### Calculated defect formation energy and density of states near the Fermi level of point defects in crystals that contain titanium

We calculated the defect formation energy and density of states near the Fermi level of 9 point defects in crystals that contain titanium with PBEsol. The calculations used the unnamed code. The table gives the results.

| crystal | crystal structure | defect | defect formation energy (eV) | DOS within 0.4 eV of the Fermi level (states/eV per atom) |
|---|---|---|---|---|
| TiNb2Mo4 | Fmm2 | Nb-on-Ti antisite, cell of 28 atoms | -0.067 | 0.79 |
| Ti2Al2Cu2PtIr | P-4m2 | Pt vacancy, cell of 31 atoms | 3.329 | 0.60 |
| Ti3WSi8 | Amm2 | W-on-Ti antisite (site 2 of 2), cell of 36 atoms | 2.008 | 0.41 |
| Zr2HfTi2N5 | Cm | Ti vacancy (site 1 of 2), cell of 29 atoms | 2.972 | 0.28 |
| TiTaSi4 | Amm2 | H interstitial, cell of 31 atoms | 1.274 | 0.43 |
| Ti4As3 | I-43d | As-on-Ti antisite, cell of 28 atoms | 0.805 | 0.71 |
| TiTaAl3Ag3 | Pmm2 | Ta-on-Ag antisite (next to 4 Ag, 6 Al, 2 Ta and 2 Ti), cell of 32 atoms | -0.313 | 0.68 |
| Zr3Ti4N7 | C2/m | Zr-on-Ti antisite (site 1 of 2), cell of 42 atoms | 0.009 | 0.39 |
| ZrTiSi4 | Amm2 | Zr vacancy, cell of 29 atoms | 3.735 | 0.27 |

The Zr vacancy in ZrTiSi4 has the highest defect formation energy, 3.735 eV. The Ta-on-Ag antisite in TiTaAl3Ag3 has the lowest defect formation energy, -0.313 eV. In most cases, a higher density of states near the Fermi level goes with a lower defect formation energy. An exception is the Pt vacancy in Ti2Al2Cu2PtIr. Its density of states near the Fermi level of 0.60 states/eV per atom is higher than the 0.39 states/eV per atom of the Zr-on-Ti antisite in Zr3Ti4N7. Its defect formation energy of 3.329 eV is higher than the 0.009 eV of the Zr-on-Ti antisite in Zr3Ti4N7. Neutral defects are assumed throughout. Energies refer to the pure elements as the source and sink of atoms.